For 8 crystals of space group P4/mmm, the maximum zone-centre phonon frequency without LO shift and mean nearest-neighbour distance given below were calculated with LDA using GPAW.

| crystal | max. phonon at Γ, no LO shift (cm⁻¹) | mean nearest-neighbour distance (Å) |
|---|---|---|
| CoRuSi2 | 473.6 | 2.421 |
| NbAlCo2 | 358.3 | 2.475 |
| NbAlRh2 | 343.3 | 2.601 |
| NbAlIr2 | 364.1 | 2.618 |
| ZnPt | 210.9 | 2.622 |
| FePt | 240.8 | 2.632 |
| NbIr | 210.1 | 2.764 |
| CsPbHBr2 | 109.2 | 2.795 |

Crystals with a larger mean nearest-neighbour distance mostly have a lower maximum zone-centre phonon frequency without LO shift. For NbAlIr2 and NbAlCo2, the mean nearest-neighbour distance is 2.618 Å and 2.475 Å, and the maximum zone-centre phonon frequency without LO shift is 364.1 cm⁻¹ and 358.3 cm⁻¹. Here the crystal with the larger mean nearest-neighbour distance has the higher maximum zone-centre phonon frequency without LO shift, against the tendency. The 3 crystals that contain aluminium have a mean maximum zone-centre phonon frequency without LO shift of 355.2 cm⁻¹, the others one of 248.9 cm⁻¹.